For each of 13 crystals of space group P-42m, the elastic constant C44, elastic constant C33 and minimum optical phonon frequency were calculated with PET-OMat-S in UPET and entered in the table below.

```
crystal       C44 (GPa)  C33 (GPa)  min. optical phonon at Γ (cm⁻¹)
GeSnC14           273.7      571.0                           199.86
Cu2AuAsS4          25.8       83.5                            30.93
MgCdCu4Sn2S8       32.7       80.8                            50.33
Zn2CdHgTe4         24.3       52.4                            27.29
NaLi2ZrCuSe4        6.1       55.5                            62.23
NaLi2CuMoSe4        1.9       48.3                            64.86
ZnGa6SiN8         143.7      252.7                           139.86
GeSnC6            152.0      490.7                           186.83
Zn2CdHgS4          33.2       81.2                            42.09
Si14GeSn           67.0      136.9                            88.04
Si14SnPb           58.2      122.8                            65.59
Zr4H5              33.0      152.9                           140.18
Ga2FeS4            33.6       64.7                            94.89
```

Sorting the table by elastic constant C44 shows the minimum optical phonon frequency increasing for the most part. An exception is Cu2AuAsS4: its elastic constant C44 is higher than that of NaLi2CuMoSe4 (25.8 GPa against 1.9 GPa), yet its minimum optical phonon frequency is lower (30.93 cm⁻¹ against 64.86 cm⁻¹).

Si14GeSn and Zr4H5 likewise depart from the tendency. With 67.0 GPa against 33.0 GPa, Si14GeSn has the higher elastic constant C44, but its minimum optical phonon frequency (88.04 cm⁻¹) is lower than that of Zr4H5 (140.18 cm⁻¹). No crystal in the table exceeds GeSnC14 in minimum optical phonon frequency (199.86 cm⁻¹), and none falls below Zn2CdHgTe4 (27.29 cm⁻¹).